Calculated band gap and ionisation energy of films with (001) faces that contain oxygen

Calculations with PBEsol in VASP provided the band gap and ionisation energy of the 8 films with (001) faces that contain oxygen in the table. Prior to these calculations, the crystal structures were relaxed with PBE.

| crystal | crystal structure | film | band gap (eV) | ionisation energy (eV) |
|---|---|---|---|---|
| AlPO4(001) | P2_1 | 4.5 Å | 5.486 | 8.283 |
| LaAsO3(001) | P2_1/m | 12.1 Å | 2.640 | 5.095 |
| ScAl2InO6(001) | P2_1/c | 10.3 Å | 1.702 | 6.966 |
| HfO2(001) | P2_1/c | 5.3 Å | 4.219 | 7.121 |
| ZrO2(001) | P2_1/c | 5.3 Å | 3.886 | 7.090 |
| MgTi2O5(001) | Cmcm | 15.2 Å | 2.098 | 6.159 |
| CeO2(001) | I4_1/amd | 5.9 Å | 1.306 | 4.880 |
| NaBiO2(001) | C2/c | 4.8 Å | 2.329 | 4.822 |

Among the listed crystals, the band gap is largest for AlPO4(001) (5.486 eV) and smallest for CeO2(001) (1.306 eV). The band gap tends to increase with the ionisation energy: crystals whose ionisation energy is higher mostly have a larger band gap.

Although the ionisation energy of ScAl2InO6(001) (6.966 eV) is higher than that of LaAsO3(001) (5.095 eV), the band gap of ScAl2InO6(001) (1.702 eV) is smaller than that of LaAsO3(001) (2.640 eV). With ionisation energy values of 6.966 eV and 7.090 eV, ScAl2InO6(001) and ZrO2(001) are nearly identical in this respect, yet their band gap values, 1.702 eV and 3.886 eV, differ clearly.